## Calculated degree of spin polarisation near the Fermi level and volume per atom for crystals that contain phosphorus

Below are the degree of spin polarisation near the Fermi level and volume per atom of 6 crystals that contain phosphorus, all calculated with rVV10 in the unnamed code.

```
crystal          degree of spin polarisation (%)  volume per atom (Å³)
CoPS3 (C2/m)                                  94                18.061
MnFePBr (Pmm2)                                44                18.601
Fe2P2Se3S3 (Cm)                               25                21.171
RuPBr (P-6m2)                                 21                22.044
Mn2SbPSe6 (R3)                                85                24.281
TiVP2Te6 (C2)                                 16                29.073
```

There is a tendency for a higher degree of spin polarisation near the Fermi level to come with a smaller volume per atom. Mn2SbPSe6 and Fe2P2Se3S3 go the other way. The degree of spin polarisation near the Fermi level is 85 % for Mn2SbPSe6 and 25 % for Fe2P2Se3S3, so higher for Mn2SbPSe6, but the volume per atom of Mn2SbPSe6 is larger, 24.281 Å³ against 21.171 Å³. Looking at volume per atom, TiVP2Te6 comes out highest at 29.073 Å³ and CoPS3 lowest at 18.061 Å³.